# Table of distance to the site's neighbours and change in volume per atom for point defects in crystals that contain indium

This table covers 14 point defects in crystals that contain indium. Their distance to the site's neighbours and change in volume per atom were calculated with PBE using CP2K.

\begin{tabular}{lrrrr}
\hline
crystal & crystal structure & defect & mean distance to neighbours (Å) & change in volume (\%) \\
\hline
In6AsP5 & Cm & Si-doped, cell of 24 atoms & 2.60 & 0.576 \\
Ti3InC & Pm-3m & 8.33\% Ta & 2.17 & 0.492 \\
Al3In2Sb5 & R3m & 12.5\% Si & 2.68 & -0.602 \\
CsIn2Ag2As3 & P-4m2 & 12.5\% Sn, −0.75\% biaxial strain in the (001) plane & 3.01 & 1.255 \\
In2SbP & R3m & 25\% Si & 2.61 & 0.199 \\
GaIn4As5 & Imm2 & 10\% Sn & 2.82 & 2.375 \\
Ga2InN3 & P-3m1 & Pb-doped, cell of 24 atoms & 2.40 & 2.745 \\
Sc3AlInN5 & I4mm & 20\% C & 2.34 & 2.465 \\
AlIn2AsP2 & I-4m2 & Ge-doped, cell of 30 atoms & 2.62 & 0.215 \\
Al2Ga2InP5 & Imm2 & 25\% Si & 2.32 & -0.879 \\
Ga3InN4 & P3m1 & 8.33\% Ge & 1.96 & 0.934 \\
ScInN2 & P2/m & S-doped, cell of 24 atoms & 2.50 & 4.943 \\
In2SeS2 & C2 & 12.5\% Br & 3.03 & 4.273 \\
InSb & wurtzite & 5.56\% Pb & 3.01 & 1.218 \\
\hline
\end{tabular}

- In2SeS2 with 12.5% Br shows the largest distance to the site's neighbours in the table (3.03 Å), while Ga3InN4 with 8.33% Ge shows the smallest (1.96 Å).
- The distance to the site's neighbours gives little guide to the change in volume per atom here.
- CsIn2Ag2As3 with 12.5% Sn and In2SeS2 with 12.5% Br have nearly the same distance to the site's neighbours, 3.01 Å and 3.03 Å, but clearly different changes in volume per atom, 1.255 % and 4.273 %.